### Crystals that contain tungsten: calculated Poisson's ratio, volume per atom, longitudinal speed of sound and density

For 15 crystals that contain tungsten, the Poisson's ratio, volume per atom, longitudinal speed of sound and density given below were calculated with PET-OMat-S using UPET 0.3.1.

\begin{tabular}{lrrrr}
\hline
crystal & Poisson's ratio & volume per atom (Å³) & longitudinal speed of sound (km/s) & density (g/cm³) \\
\hline
Cr2WMoN4 (P3m1) & 0.23 & 9.3 & 7.392 & 9.8 \\
VWC2 (Pmm2) & 0.25 & 9.9 & 7.457 & 10.8 \\
Ta2W4C3N3 (Cm) & 0.23 & 10.7 & 6.665 & 15.2 \\
ZrWC2 (P4/mmm) & 0.24 & 11.6 & 6.822 & 10.7 \\
Ta5WC2N4 (Cm) & 0.26 & 11.6 & 6.194 & 13.9 \\
WSiC2 (P3m1) & 0.35 & 11.7 & 6.131 & 8.3 \\
KNbCdWO6 (F-43m) & 0.32 & 13.2 & 6.279 & 6.6 \\
TiWO5 (Pmm2) & 0.31 & 13.6 & 6.753 & 5.4 \\
Ni3W4 (Fmm2) & 0.35 & 13.9 & 4.727 & 15.5 \\
Ti2Ru3W (P4/mmm) & 0.30 & 14.7 & 5.878 & 11.0 \\
Ti2NiW (P4/mmm) & 0.36 & 14.9 & 4.970 & 9.4 \\
NbWSi2 (Immm) & 0.34 & 15.3 & 5.504 & 9.0 \\
Nb2W3Mo2 (C2/m) & 0.33 & 16.6 & 5.295 & 13.3 \\
Ta3WMo3 (R3m) & 0.34 & 16.8 & 4.895 & 14.4 \\
Rb2WI6 (Fm-3m) & 0.27 & 43.7 & 1.770 & 4.7 \\
\hline
\end{tabular}

Comparing any two crystals, the one with the higher longitudinal speed of sound usually has the lower Poisson's ratio. For WSiC2 and Rb2WI6, the longitudinal speed of sound is 6.131 km/s and 1.770 km/s, and the Poisson's ratio is 0.35 and 0.27. Here the crystal with the higher longitudinal speed of sound has the higher Poisson's ratio, against the tendency.